Below are maximum gap near the Fermi level and maximum atomic spin moment for 12 point defects in crystals that contain sulfur. Every value is a calculated result. The calculations used HSE06@PBE and were run in GPAW. Structure relaxation was done in a separate step with r2SCAN.

| crystal | crystal structure | defect | max. gap near the Fermi level (eV) | max. spin moment of an atom (μB) |
|---|---|---|---|---|
| Na4SeSO8 | F222 | Cl-doped, cell of 28 atoms | 3.2 | 0.140 |
| ZnAl2S4 | I-4 | 10% Ge | 2.2 | 0.147 |
| KAuS | Cmcm | P-doped, cell of 24 atoms | 1.4 | 0.221 |
| PbSb2S3O3 | Cm | Sn-doped, cell of 27 atoms | 1.5 | 0.225 |
| MgCdSeS | Pmm2 | As-doped, cell of 32 atoms | 1.0 | 0.227 |
| Mg3Se2S | I-4m2 | 10% Sb | 1.5 | 0.245 |
| MgS | wurtzite | 6.25% As | 2.2 | 0.251 |
| MoSeS | – | 8.33% Bi, sheet | 0.6 | 0.252 |
| Ge2Se3S | C2 | 8.33% As | 1.3 | 0.278 |
| AlGaTeS2 | Imm2 | Bi-doped, cell of 30 atoms | 1.3 | 0.281 |
| HfS2 | I-42d | Nb-doped, cell of 30 atoms | 2.4 | 0.525 |
| Na2SO4 | Fddd | Pt-doped, cell of 28 atoms | 2.9 | 0.748 |

The maximum gap near the Fermi level is largest for Cl-doped Na4SeSO8 (3.2 eV) and smallest for MoSeS with 8.33% Bi (0.6 eV). Knowing the maximum atomic spin moment of a crystal in this table says little about its maximum gap near the Fermi level. Of the crystals in the table, 3 contain oxygen. Their mean maximum gap near the Fermi level is 2.5 eV. For the rest the mean is 1.5 eV.